This table summarises the electron affinity and minimum direct gap of 9 films that contain tellurium. Each value comes from a PBE calculation run in GPAW. Structural relaxation was carried out separately, using PBEsol, before the properties were calculated.

```
crystal,crystal structure,film,electron affinity (eV),minimum direct gap (eV)
CsInTe3(010),P2_1/c,13.3 Å,3.00,1.24
HgCdTe2(11-20),P3m1,4.6 Å,3.07,2.13
Cd3TeSe2(11-20),P3m1,4.4 Å,3.37,2.15
ZnTe(10-10),–,"11 Å, Te at the surface",3.37,1.74
Sc2Ge2Te3Se2(010),Cm,5.7 Å,3.54,1.16
Hg2TeSe(11-20),R3m,4.5 Å,3.88,1.23
Ge2TeS(11-20),R3m,8.0 Å,4.01,0.88
YAgTe2(100),P-42_1m,13.8 Å,4.44,0.89
GaInTe2(11-20),R-3m,4.2 Å,4.57,0.45
```

In terms of electron affinity, the extremes are GaInTe2(11-20) (4.57 eV) and CsInTe3(010) (3.00 eV). Sorting the table by electron affinity shows the minimum direct gap generally decreasing, with some exceptions. Cd3TeSe2(11-20) and CsInTe3(010) go against this tendency. Cd3TeSe2(11-20) has the larger electron affinity (3.37 eV against 3.00 eV), yet its minimum direct gap is larger (2.15 eV against 1.24 eV).